Band gap and ionisation energy of films that contain oxygen

This table lists the band gap and ionisation energy of 7 films that contain oxygen, which I calculated with RPBE in GPAW. The geometries were relaxed with PBEsol in a separate step before I ran these calculations.

| crystal | crystal structure | film | band gap (eV) | ionisation energy (eV) |
|---|---|---|---|---|
| SiO2(0001) | P3_221 | 9.1 Å | 3.89 | 8.018 |
| HfO2(100) | P4_2/nmc | 7.1 Å | 3.79 | 5.581 |
| MgTa2O6(001) | P4_2/mnm | 18.4 Å | 2.77 | 7.265 |
| ZrSO(001) | P2_13 | 8.5 Å | 1.98 | 4.792 |
| MgCd2O3(11-20) | P3m1 | 5.1 Å | 1.25 | 5.328 |
| AgIO4(100) | I-42m | 10.4 Å | 0.59 | 6.551 |
| AlInCu2O4(010) | C2/m | 6.1 Å | 0.48 | 4.438 |

- I see a tendency for crystals with a higher ionisation energy to have a larger band gap too, with some exceptions.
- This does not hold for AgIO4(100) and ZrSO(001): AgIO4(100) has the higher ionisation energy of the two, 6.551 eV against 4.792 eV, and still the smaller band gap, 0.59 eV against 1.98 eV.
- The ionisation energy ranges from 4.438 eV for AlInCu2O4(010) up to 8.018 eV for SiO2(0001).